The following table reports calculated values of the maximum atomic spin moment, volume per atom and formation energy for 14 crystals of three elements, obtained at the PBE+U level in VASP. The column of mean atomic masses derives from the formulas and not from the calculations.

| crystal | mean atomic mass (u) | max. spin moment of an atom (μB) | volume per atom (Å³) | formation energy (eV/atom) |
|---|---|---|---|---|
| Eu5Ga3Pt2 (Cmcm) | 135.9 | 6.80 | 28.5 | -0.61 |
| EuMgAg (Pnma) | 94.7 | 6.76 | 27.4 | -0.28 |
| Eu3AlSb3 (Cmce) | 121.2 | 6.74 | 33.9 | -0.87 |
| EuGaPd2 (Pnma) | 108.6 | 6.72 | 20.2 | -0.71 |
| EuCo9Si4 (I4/mcm) | 56.8 | 6.67 | 12.3 | -0.41 |
| Na2Mn2O3 (P4_32_12) | 29.1 | 4.50 | 14.2 | -1.80 |
| MnSbO3 (C2/m) | 44.9 | 4.11 | 12.8 | -1.76 |
| Fe2Sb2O7 (I4_1/amd) | 42.5 | 3.78 | 12.2 | -1.71 |
| K2MnF6 (P6_3mc) | 27.5 | 2.97 | 15.6 | -2.91 |
| BaCoO2 (P3_121) | 57.1 | 2.55 | 17.1 | -2.15 |
| K4V5O12 (P-3m1) | 28.7 | 2.22 | 12.5 | -2.32 |
| CoNi6O8 (I4/mmm) | 35.9 | 1.75 | 9.7 | -1.21 |
| V3Tl2O8 (P4bm) | 53.0 | 1.02 | 18.0 | -2.14 |
| VAg8O6 (P6_3cm) | 67.3 | 0.00 | 15.7 | -0.69 |

In most of these crystals a larger volume per atom is matched by a higher mean atomic mass, although this holds as a tendency rather than a rule. A counterexample is provided by K2MnF6, whose volume per atom is larger than that of EuCo9Si4 (15.6 Å³ against 12.3 Å³) while its mean atomic mass is lower (27.5 u against 56.8 u). The volume per atom spans the range from 9.7 Å³ for CoNi6O8 to 33.9 Å³ for Eu3AlSb3. Averaged over the 5 crystals that contain europium, the volume per atom is 24.5 Å³, while the other crystals average 14.2 Å³.